Crystals that contain selenium: calculated mean nearest-neighbour distance, density and formation energy

For 10 crystals that contain selenium we calculated the mean nearest-neighbour distance, density and formation energy with SevenNet-l3i5, using SevenNet, and the results are collected in the table below. Unlike the other columns, the mean atomic mass comes straight from the chemical formula and was not calculated.

```
crystal         structure  mean nearest-neighbour distance (Å)  mean atomic mass (u)  density (g/cm³)  formation energy (eV/atom)
HgPbSe2              P3m1                                2.789                 141.4            6.631                       -0.30
Au2Se3               Fdd2                                2.530                 126.2            8.466                       -0.03
Ta3SbSe10            Pmm2                                2.557                 103.9            5.492                       -0.30
Ag2Sb2TeSe3        I4/mmm                                2.890                 103.0            6.799                       -0.10
RbAgSe       half-Heusler                                3.141                  90.8            4.740                       -0.39
Cu3Te2Se            P-6m2                                2.513                  87.5            6.062                       -0.05
Mg2ZnCdSe4           C2/m                                2.739                  67.8            5.279                       -0.80
Mg3Cd3Se2S4            Cm                                2.665                  58.0            4.705                       -0.90
K5CuSe3             P-62m                                2.899                  55.1            2.569                       -0.91
Al4SeCN2            I-42m                                2.001                  28.4            3.562                       -0.76
```

As a rule, though not in every case, the crystals with a higher density are also those with a higher formation energy. HgPbSe2 and Cu3Te2Se go against this tendency: with a density of 6.631 g/cm³, HgPbSe2 exceeds Cu3Te2Se (6.062 g/cm³) in this respect, yet its formation energy, -0.30 eV/atom, is lower than that of Cu3Te2Se, -0.05 eV/atom.